### Maximum zone-centre phonon frequency without LO shift and formation energy of crystals that contain aluminium

Each row is one of 7 crystals that contain aluminium. The columns give the maximum zone-centre phonon frequency without LO shift and formation energy. These were calculated in VASP with r2SCAN.

```
crystal     structure  max. phonon at Γ, no LO shift (cm⁻¹)  formation energy (eV/atom)
LiAl            Fd-3m                                   368                     -0.2089
AlInSbP         P-4m2                                   380                     -0.3195
AlGa2As3        I-4m2                                   382                     -0.5140
AlIn3As3P        P3m1                                   420                     -0.4218
Al4BiP3          Amm2                                   432                     -0.4561
CaAlSbO        P6_3mc                                   785                     -1.8166
Al2Ga3InN6      P-4m2                                   792                     -0.8777
```

The formation energy and the maximum zone-centre phonon frequency without LO shift tend to move in opposite directions. A higher formation energy mostly goes with a lower maximum zone-centre phonon frequency without LO shift. The tendency does not hold for AlIn3As3P and AlGa2As3. The formation energy of AlIn3As3P is higher (-0.4218 eV/atom, against -0.5140 eV/atom for AlGa2As3). Its maximum zone-centre phonon frequency without LO shift is higher (420 cm⁻¹, against 382 cm⁻¹). The formation energy ranges from -1.8166 eV/atom for CaAlSbO to -0.2089 eV/atom for LiAl.